Crystals that contain germanium compared by formation energy, density and mean nearest-neighbour distance

The table below lists the calculated formation energy, density and mean nearest-neighbour distance of 9 crystals that contain germanium. All values were obtained with PBE in Quantum ESPRESSO 7.5.

\begin{tabular}{lrrrr}
\hline
crystal & structure & formation energy (eV/atom) & density (g/cm³) & mean nearest-neighbour distance (Å) \\
\hline
Ni3Ge & Cu3Au type & -0.30 & 9.0 & 2.5291 \\
Y2MgGeS6 & P-6m2 & -1.24 & 3.3 & 2.5271 \\
HfSiGe3SnAs8 & Pm & 0.09 & 5.0 & 2.4788 \\
NiPdGe2 & P2\_1/c & -0.34 & 8.4 & 2.4332 \\
Si5Ge4Sn & R3m & 0.07 & 4.0 & 2.4300 \\
Ni3PdGe4 & Pm & -0.32 & 8.2 & 2.3934 \\
Mo2GeC & P-6m2 & -0.01 & 8.8 & 2.3155 \\
Ge2As2O & Cmc2\_1 & -0.36 & 4.5 & 2.0931 \\
Hf5GeN8 & Pm & -1.25 & 8.2 & 2.0061 \\
\hline
\end{tabular}

Among these crystals, Ni3Ge has the highest density, at 9.0 g/cm³, and Y2MgGeS6 the lowest, at 3.3 g/cm³. Knowing the formation energy of one of these crystals says little about its density. Those 3 crystals that contain nickel average 8.5 g/cm³ in density, while the remaining ones average 5.6 g/cm³.